Minimum direct gap, bulk modulus and shear modulus for a set of crystals that contain titanium

Here are the minimum direct gap, bulk modulus and shear modulus for 11 crystals that contain titanium. All values were calculated with optB88-vdW, using CP2K.

```
crystal                    minimum direct gap (eV)  bulk modulus (GPa)  shear modulus (GPa)
ZrTiS4 (P-3m1)                                 0.4                  42                 27.6
TiC (zinc blende)                              0.5                 167                 42.7
BaTiS3 (P3m1)                                  0.8                  62                 10.9
TiPdSn (half-Heusler)                          1.2                 114                 43.8
TiPdGe (half-Heusler)                          1.4                 131                 46.6
BaTiO3 (cubic perovskite)                      1.9                 169                111.3
Ba2TiO4 (I4/mmm)                               2.0                 106                 57.7
SrTiO3 (cubic perovskite)                      2.2                 178                113.4
HfTiCl8 (P2)                                   2.3                  18                  9.7
TiCl4 (P2/c)                                   2.3                  17                  9.3
CaTiO3 (cubic perovskite)                      2.3                 183                107.2
```

Looking down the columns, the crystals with the higher bulk modulus usually also have the higher shear modulus. Compare TiC and Ba2TiO4: the bulk modulus is higher for TiC (167 GPa, against 106 GPa), but the shear modulus is lower (42.7 GPa, against 57.7 GPa). In the series CaTiO3 183 GPa, SrTiO3 178 GPa, BaTiO3 169 GPa, only one element changes, moving down a group of the periodic table, and the bulk modulus falls at every step. On average, the bulk modulus is 159 GPa for the 4 crystals that contain oxygen and 79 GPa for the remaining ones. Although TiC and BaTiO3 are close in bulk modulus (167 GPa against 169 GPa), their shear moduli are well apart, at 42.7 GPa and 111.3 GPa.